## Electron–phonon coupling constant, formation energy and phonon-limited resistivity at 300 K of crystals that contain nitrogen

We calculated the electron–phonon coupling constant, formation energy and phonon-limited resistivity at 300 K of 9 crystals that contain nitrogen with r2SCAN, using the unnamed plane-wave code. The table collects the results.

```
crystal    structure  electron–phonon coupling λ  formation energy (eV/atom)  resistivity from phonons at 300 K (μΩ cm)
Ti2SiN      P6_3/mmc                        0.27                       -1.32                                       12.8
Ti4AlSiN2      P-6m2                        0.39                       -1.31                                       25.7
Ta2N           P-31m                        0.41                       -1.03                                       29.8
Ti2W3N5        P-6m2                        0.42                       -0.96                                       47.8
Zr2W3N5        P-6m2                        0.42                       -0.85                                       54.8
Zr3CN2          Immm                        0.57                       -1.70                                       14.2
Zr4AlSiN2      P-6m2                        0.57                       -1.23                                       37.4
TiMoN2          P312                        0.67                       -1.12                                       81.4
TaMoN2           P-6                        0.87                       -0.87                                       77.9
```

Crystals with a higher phonon-limited resistivity at 300 K mostly have a larger electron–phonon coupling constant too. Ta2N and Zr3CN2 go against this. Ta2N has the higher phonon-limited resistivity at 300 K, 29.8 μΩ cm to 14.2 μΩ cm, while its electron–phonon coupling constant of 0.41 is smaller than the 0.57 of Zr3CN2.